### Computed bulk modulus and maximum zone-centre phonon frequency without LO shift of selected crystals that contain mercury

The table lists the bulk modulus and maximum zone-centre phonon frequency without LO shift of 12 crystals that contain mercury, calculated with SevenNet-0 in SevenNet. Mean atomic mass is taken from the formula, not from the calculations.

| crystal | structure | bulk modulus (GPa) | max. phonon at Γ, no LO shift (cm⁻¹) | mean atomic mass (u) |
|---|---|---|---|---|
| ZnCrFeHg | P4mm | 118.34 | 193.0 | 93.5 |
| Zn7HgTe2S6 | P3m1 | 58.39 | 295.5 | 69.1 |
| ZnCd2HgS4 | P3m1 | 53.71 | 290.1 | 77.4 |
| Mg3HgS4 | Cm | 52.39 | 314.5 | 50.2 |
| Mn5HgSe2S4 | P3m1 | 51.28 | 276.0 | 63.5 |
| Cd5HgSe2S4 | P3m1 | 47.72 | 268.0 | 87.4 |
| Hg5Se2S3 | Cm | 44.99 | 256.5 | 125.7 |
| MgHgBi | half-Heusler | 44.85 | 113.4 | 144.6 |
| Ag2HgGeSe4 | I-42m | 44.71 | 240.9 | 100.6 |
| Zn5HgTe6 | Cm | 41.39 | 164.1 | 107.8 |
| Mg2Hg2Te3Se | Pmm2 | 36.51 | 236.9 | 113.9 |
| HgPbTeSe | R3m | 29.82 | 132.5 | 153.6 |

A higher bulk modulus mostly goes with a lower mean atomic mass in this table. ZnCrFeHg has a higher bulk modulus than Mn5HgSe2S4 (118.34 GPa against 51.28 GPa). Its mean atomic mass is nevertheless higher: 93.5 u against 63.5 u. Zn7HgTe2S6 and Mg3HgS4 also go against the tendency. The bulk modulus of Zn7HgTe2S6 is higher (58.39 GPa vs. 52.39 GPa), but its mean atomic mass (69.1 u) is higher than that of Mg3HgS4 (50.2 u). Of the listed crystals, 4 contain zinc. Their mean bulk modulus is 67.96 GPa, against 44.03 GPa for the remainder. The bulk modulus of MgHgBi and of Ag2HgGeSe4 is almost equal, 44.85 GPa against 44.71 GPa. The mean atomic mass is not: 144.6 u against 100.6 u. ZnCrFeHg has the highest bulk modulus in the table (118.34 GPa), and HgPbTeSe has the lowest bulk modulus (29.82 GPa). Whether each crystal can actually be made is not settled by these calculations. Some are known only on paper.